Crystals of space group P-3m1 that contain tellurium and their calculated maximum zone-centre phonon frequency without LO shift, lattice parameter a and minimum optical phonon frequency

The following table gives maximum zone-centre phonon frequency without LO shift, lattice parameter a and minimum optical phonon frequency for 8 crystals of space group P-3m1 that contain tellurium. The values were obtained from LDA calculations performed with CP2K.

```
crystal      max. phonon at Γ, no LO shift (cm⁻¹)  a (Å)  min. optical phonon at Γ (cm⁻¹)
Al2Ge2Te5                                   294.1   4.04                            -46.2
Sc2Ge2Te5                                   248.1   4.10                             38.7
Y2Ge2Te5                                    196.9   4.22                             29.3
Ge2As2Te5                                   195.3   4.09                            -49.7
In2Ge2Te5                                   189.4   4.16                             31.1
Ga4GeTe7                                    178.0   4.06                            -46.1
Bi2SbTe2S                                   176.8   4.57                             54.4
GeBi2Sb2Te7                                 167.7   4.29                             18.8
```

A higher minimum optical phonon frequency is, for the most part, accompanied by a larger lattice parameter a. The tendency does not hold for Sc2Ge2Te5 compared with GeBi2Sb2Te7. Although the minimum optical phonon frequency of Sc2Ge2Te5 is higher, 38.7 cm⁻¹ as opposed to 18.8 cm⁻¹, its lattice parameter a of 4.10 Å is smaller than the 4.29 Å of GeBi2Sb2Te7. A negative number among the phonon frequencies below stands for an imaginary frequency, which marks the structure as unstable in its present form.